### Computed values: work function and surface energy of films that contain tantalum

This table holds calculated work function and surface energy for 9 films that contain tantalum. The method was PBEsol, run in GPAW.

| crystal | crystal structure | film | work function (eV) | surface energy (J/m²) |
|---|---|---|---|---|
| TiTa2Ru3(101) | P4/mmm | 8.7 Å | 4.14 | 2.95 |
| TaMo2(001) | Cmcm | 11.2 Å | 4.61 | 3.11 |
| TaC(10-10) | P6_3mc | 5.9 Å | 4.85 | 2.23 |
| TaNb(010) | Cmmm | 4.6 Å | 4.60 | 2.48 |
| TaNbP4(010) | Cm | 8.1 Å | 4.50 | 2.14 |
| TaNb4N5(001) | I4/m | 4.3 Å | 3.13 | 1.36 |
| TaNi3(100) | Pmmn | 8.4 Å | 4.94 | 2.58 |
| TaNbN2(10-10) | P-3m1 | 5.0 Å | 4.45 | 2.35 |
| TaAs2(001) | C2/m | 13.5 Å | 5.02 | 2.07 |

Knowing the surface energy of a crystal here does not help to guess its work function.